**Comparing mean nearest-neighbour distance, density and formation energy in crystals of three elements**

What the table holds is the mean nearest-neighbour distance, density and formation energy of 10 crystals of three elements, and every value comes from an MS-B86bl calculation run in VASP 6.6.1.

| crystal | mean nearest-neighbour distance (Å) | density (g/cm³) | formation energy (eV/atom) |
|---|---|---|---|
| TiSn3O8 (Immm) | 2.02 | 6.129 | −1.879 |
| LiNbSe3 (R3c) | 2.48 | 4.901 | −0.717 |
| Zn3Te2Se (Imm2) | 2.54 | 5.461 | −0.487 |
| NbMo2Si6 (C222) | 2.55 | 6.094 | −0.456 |
| Cd3Te2Se (Imm2) | 2.74 | 5.556 | −0.486 |
| Hg3Te2Se (Imm2) | 2.75 | 7.728 | −0.202 |
| LiSbSe2 (I4_1/amd) | 2.83 | 5.101 | −0.612 |
| Ag4Au4Sn (Imm2) | 2.89 | 13.960 | −0.073 |
| Sn3Te2Se (I4/mmm) | 3.06 | 6.277 | −0.273 |
| Tl4Bi3Sb (I4/mmm) | 3.37 | 10.663 | 0.015 |

Most of the time, the crystal with the higher formation energy is also the one with the larger mean nearest-neighbour distance. One exception is NbMo2Si6 against LiSbSe2: NbMo2Si6 has the higher formation energy (−0.456 eV/atom against −0.612 eV/atom), yet its mean nearest-neighbour distance is smaller, 2.55 Å against 2.83 Å. Here is a group trend. Moving one element down its column of the periodic table, the mean nearest-neighbour distance grows each time: Zn3Te2Se 2.54 Å, Cd3Te2Se 2.74 Å, Hg3Te2Se 2.75 Å. If we look down the mean nearest-neighbour distance column, Tl4Bi3Sb has the largest mean nearest-neighbour distance, 3.37 Å, while TiSn3O8 has the smallest mean nearest-neighbour distance, 2.02 Å.